# Surface energy, density of states near the Fermi level and work function of films with (001) faces

All entries are calculated values: the surface energy, density of states near the Fermi level and work function of 11 films with (001) faces, computed with PBE using Quantum ESPRESSO 7.5.

| crystal | crystal structure | film | surface energy (J/m²) | DOS within 0.2 eV of the Fermi level (states/eV per atom) | work function (eV) |
|---|---|---|---|---|---|
| PtW(001) | Pmma | 15.0 Å | 2.2 | 0.8 | 5.142 |
| NbPS(001) | Immm | 12.0 Å | 1.2 | 0.3 | 5.082 |
| InP(001) | rock salt | 5.5 Å | 0.4 | 0.6 | 5.031 |
| W2MoSi6(001) | Immm | 4.8 Å | 2.6 | 0.9 | 4.995 |
| MoP4(001) | C2/c | 8.2 Å | 1.0 | 0.4 | 4.825 |
| IrRu(001) | Pmmn | 19.0 Å | 3.5 | 1.2 | 4.780 |
| Ta2Mo(001) | Fmmm | 6.8 Å | 2.6 | 1.2 | 4.694 |
| CoSb2(001) | P2_1/c | 11.7 Å | 0.8 | 0.6 | 4.485 |
| TiGe2(001) | Fddd | 4.4 Å | 1.3 | 0.6 | 3.809 |
| LaNiSi2(001) | Cmcm | 6.2 Å | 1.3 | 0.8 | 3.753 |
| Zr2HfCN2(001) | Immm | 4.9 Å | 2.5 | 0.4 | 2.629 |

Density of states near the Fermi level and surface energy are positively correlated in this set: crystals whose density of states near the Fermi level is higher mostly have a higher surface energy. One exception concerns InP(001) and NbPS(001). The density of states near the Fermi level is higher for InP(001) (0.6 states/eV per atom) than for NbPS(001) (0.3 states/eV per atom), whereas the surface energy is lower for InP(001) (0.4 J/m²) than for NbPS(001) (1.2 J/m²). The tendency is also not followed by CoSb2(001) relative to Zr2HfCN2(001). The density of states near the Fermi level is higher for CoSb2(001) (0.6 states/eV per atom) than for Zr2HfCN2(001) (0.4 states/eV per atom), whereas the surface energy is lower for CoSb2(001) (0.8 J/m²) than for Zr2HfCN2(001) (2.5 J/m²). For the crystals that contain phosphorus, 3 in number, the surface energy averages 0.9 J/m². The others average 2.1 J/m².